# Results for crystals that contain hafnium: Young's modulus and formation energy

Calculations with SevenNet-l3i5, performed in SevenNet 0.13.0, provide the Young's modulus and formation energy of the 9 crystals that contain hafnium tabulated below.

```
crystal      structure  Young's modulus (GPa)  formation energy (eV/atom)
Hf3Ti5N8        P4/mmm                    343                      -1.753
HfGeSn2O8         P2/m                    238                      -2.075
Hf2GeSnO8           P2                    189                      -2.540
HfV3N4          P4/mmm                    162                      -1.158
ZrHf3N2           Immm                    156                      -1.271
ZrHf3N2             Cc                    155                      -1.272
Hf3As2            C2/m                    130                      -0.865
Hf2Ta3MnSb2         Pm                    124                      -0.127
HfSi5Ge6            C2                     56                       0.138
```

Crystals with a higher Young's modulus tend to have a lower formation energy, although the relation is not strict. Against this tendency, Hf3Ti5N8 has a higher Young's modulus than Hf2GeSnO8 (343 GPa and 189 GPa) but a higher formation energy (-1.753 eV/atom and -2.540 eV/atom).